These are calculated values, not measured ones: band gap on the k-point mesh, formation energy and volume per atom for 17 crystals that contain oxygen, computed with PBE+U using VASP 6.6.1. A gap below 0.1 eV counts as zero.

| crystal | structure | gap on the k-point mesh (eV) | formation energy (eV/atom) | volume per atom (Å³) |
|---|---|---|---|---|
| V4Mn3AgO12 | C2/m | 0.3 | −2.15 | 10.57 |
| CaMnCoO4 | Pnma | 0.6 | −2.15 | 10.79 |
| Cr2TeO6 | P4_2/mnm | 2.0 | −2.02 | 10.94 |
| V3AlAgO8 | Cm | 0.9 | −2.37 | 11.02 |
| Co2RhSbO6 | R3 | 0.9 | −1.46 | 11.06 |
| CaNiP2O7 | P-1 | 4.2 | −2.74 | 11.76 |
| BaLu2Ni2O7 | C2/m | 0.0 | −2.62 | 12.13 |
| Rb2Fe2Si2O7 | P-31m | 0.2 | −2.25 | 12.59 |
| Ca3CoO4F | I4/mcm | 1.7 | −2.87 | 12.75 |
| NaGdVO4 | Pbcm | 1.9 | −2.92 | 12.80 |
| Sr3Nb2NiO9 | P-3m1 | 2.8 | −3.03 | 13.28 |
| Sr2CoO3F | P4/nmm | 1.4 | −2.74 | 14.22 |
| Ba2Fe3AgO6 | Fmmm | 1.2 | −1.82 | 15.71 |
| K2MnO2 | Ibam | 1.4 | −1.64 | 18.38 |
| Cs3Mn2NiO6 | P1 | 1.1 | −1.68 | 19.58 |
| GdIO | Fddd | 1.2 | −2.54 | 23.71 |
| Tl6CoO4 | P4_2/nmc | 0.3 | −0.75 | 27.21 |

Of all entries, Tl6CoO4 has the largest volume per atom (27.21 Å³), while the volume per atom of V4Mn3AgO12 is smallest (10.57 Å³). I could not find a consistent link between the band gap on the k-point mesh and the volume per atom in these data.